Refractive index and density of crystals of space group I4/mmm

Below you find the refractive index and density of 16 crystals of space group I4/mmm. None of these values were measured. They were calculated with r2SCAN in the unnamed code.

```
crystal    long-wavelength refractive index  density (g/cm³)
Th2SeN2                                 2.8            9.206
K2Na3Br5                                1.6            2.967
K4IBr2Cl                                1.7            3.042
Ca2ZnN2                                 2.4            3.614
K2Na3F5                                 1.4            2.651
K2Na3I5                                 1.7            3.380
Ba2ZrO4                                 2.0            6.018
Th2SN2                                  2.7            8.809
Al2TlAgF8                               1.6            5.383
K2Na3Cl5                                1.5            2.065
Sr2TiO4                                 2.1            5.011
Sr2SiO4                                 1.9            5.285
SrO2                                    1.8            4.755
Th2TeN2                                 2.9            9.277
PaNa3F8                                 1.5            4.720
Ca4As2O                                 2.6            3.423
```

- The refractive index is highest for Th2TeN2. Its value is 2.9. The refractive index is lowest for K2Na3F5. Its value is 1.4.
- The refractive index and the density tend to move together. Where the refractive index is higher, the density is usually higher too. A few crystals may not follow this.
- Not every crystal follows this trend. Compare Ca4As2O with Al2TlAgF8. Ca4As2O has the higher refractive index of the two, 2.6 against 1.6. Yet its density is lower, 3.423 g/cm³ against 5.383 g/cm³.